# Overview of volume per atom, density and density of states near the Fermi level for crystals that contain copper

For 9 crystals that contain copper, the table lists volume per atom, density and density of states near the Fermi level. These are calculated values, obtained with HSEsol in the unnamed code. The mean atomic masses come straight from the chemical formulae rather than from the calculations.

| crystal | structure | volume per atom (Å³) | density (g/cm³) | DOS within 0.2 eV of the Fermi level (states/eV per atom) | mean atomic mass (u) |
|---|---|---|---|---|---|
| Cu3Pd | P6_3/mmc | 12.29 | 10.04 | 0.24 | 74.26 |
| Ni6Cu2C | Fm-3m | 9.99 | 9.08 | 0.31 | 54.58 |
| Cu3Ge | P6_3/mmc | 12.28 | 8.90 | 0.22 | 65.82 |
| Al3NiCuIr | P4mm | 12.48 | 8.77 | 0.13 | 65.90 |
| Al3NiCuPt | P4mm | 12.87 | 8.57 | 0.24 | 66.38 |
| Al3NiCuRu | P4mm | 12.50 | 6.73 | 0.27 | 50.71 |
| BaNiCu2 | R3m | 20.13 | 6.66 | 0.40 | 80.78 |
| Al3NiCuRh | Amm2 | 12.85 | 6.59 | 0.26 | 51.02 |
| Al3NiCuRu | Amm2 | 12.81 | 6.57 | 0.36 | 50.71 |

On the whole, crystals with a larger volume per atom have a lower density, though not without exceptions. Al3NiCuPt has a larger volume per atom than Al3NiCuRu (Amm2) (12.87 Å³ against 12.81 Å³), but its density, 8.57 g/cm³, is higher than that of Al3NiCuRu (Amm2), 6.57 g/cm³. Al3NiCuPt is the denser of the two even though it has the larger volume per atom. The reason is that its atoms are heavier on average, 66.38 u against 50.71 u for Al3NiCuRu (Amm2). The 5 crystals that contain aluminium have a mean density of 7.45 g/cm³, compared with 8.67 g/cm³ for the rest. The density ranges from 6.57 g/cm³ for Al3NiCuRu (Amm2) up to 10.04 g/cm³ for Cu3Pd. The volume per atom hardly differs between Al3NiCuPt (12.87 Å³) and Al3NiCuRu (Amm2) (12.81 Å³), whereas the density does: 8.57 g/cm³ for Al3NiCuPt, 6.57 g/cm³ for Al3NiCuRu (Amm2).